Computed Young's modulus, bulk modulus and elastic constant C13 for crystals that contain nitrogen

The table below lists the Young's modulus, bulk modulus and elastic constant C13 of 16 crystals that contain nitrogen, calculated at the PBEsol level with the unnamed code.

| crystal | Young's modulus (GPa) | bulk modulus (GPa) | C13 (GPa) |
|---|---|---|---|
| GaIn2As2N (I-4m2) | 89.1 | 78.1 | 62.3 |
| InBPN (R3m) | 191.8 | 136.1 | 64.5 |
| Hf3Si3N8 (R3) | 190.4 | 159.3 | 87.7 |
| LaAl2N3 (P-3m1) | 191.0 | 171.8 | 108.4 |
| MgHfN2 (P3m1) | 176.5 | 179.0 | 76.6 |
| AlGa5N6 (R3) | 274.1 | 191.0 | 94.8 |
| Ti6NO2 (P-31m) | 269.3 | 207.1 | 129.0 |
| Sc4GaN5 (I4/m) | 348.7 | 211.5 | 121.5 |
| TiWN (P4/nmm) | 280.6 | 256.5 | 164.3 |
| NbRuCN (R3m) | 204.1 | 270.2 | 166.2 |
| TiAlN2 (P4/mmm) | 477.0 | 274.4 | 155.6 |
| ZrHfTiN3 (P3m1) | 426.3 | 276.1 | 189.7 |
| Zr2HfNbN4 (P-6m2) | 408.2 | 284.4 | 161.0 |
| HfNbMo2N4 (P3m1) | 385.6 | 331.4 | 204.9 |
| TiMoN2 (P6_3/mmc) | 547.4 | 332.2 | 170.4 |
| Ta2W2CN3 (P3m1) | 575.9 | 378.7 | 211.3 |

The bulk modulus is highest for Ta2W2CN3 (378.7 GPa) and lowest for GaIn2As2N (78.1 GPa). Across the table, the bulk modulus generally follows the elastic constant C13: where the elastic constant C13 is higher, the bulk modulus is usually higher too. Not all pairs follow the trend. For TiWN, the elastic constant C13 is higher than for TiAlN2 (164.3 GPa against 155.6 GPa), while the bulk modulus of TiWN (256.5 GPa) is lower than that of TiAlN2 (274.4 GPa). The 3 crystals that contain gallium have a mean bulk modulus of 160.2 GPa, while the remaining ones average 250.6 GPa.